**Density and mean nearest-neighbour distance of crystals that contain iron**

Let us work through a set of 9 crystals that contain iron. Their density and mean nearest-neighbour distance were calculated with UPET at the PET-OMat-S level and are listed below.

| crystal | density (g/cm³) | mean nearest-neighbour distance (Å) |
|---|---|---|
| VFeCoSi (F-43m) | 7.126 | 2.45 |
| Li4Fe3CoO8 (R-3m) | 4.355 | 2.04 |
| Hf3TaFe8 (P3m1) | 11.762 | 2.56 |
| Ta3FeS6 (P6_322) | 7.898 | 2.36 |
| Fe2Co3Pt (P-3m1) | 11.019 | 2.45 |
| HfFeSi (Pnma) | 10.039 | 2.46 |
| Li3FeNi3O8 (R-3m) | 4.434 | 1.95 |
| Fe5Co2Ni2Pt (P4mm) | 9.873 | 2.49 |
| FeNi7 (C2/m) | 8.918 | 2.48 |

Now compare mean nearest-neighbour distance with density. On the whole, the crystals with a larger mean nearest-neighbour distance are also the ones whose density is higher. Compare FeNi7 and Fe2Co3Pt. FeNi7 has the larger mean nearest-neighbour distance, 2.48 Å against 2.45 Å. But its density, 8.918 g/cm³, is lower than the 11.019 g/cm³ of Fe2Co3Pt.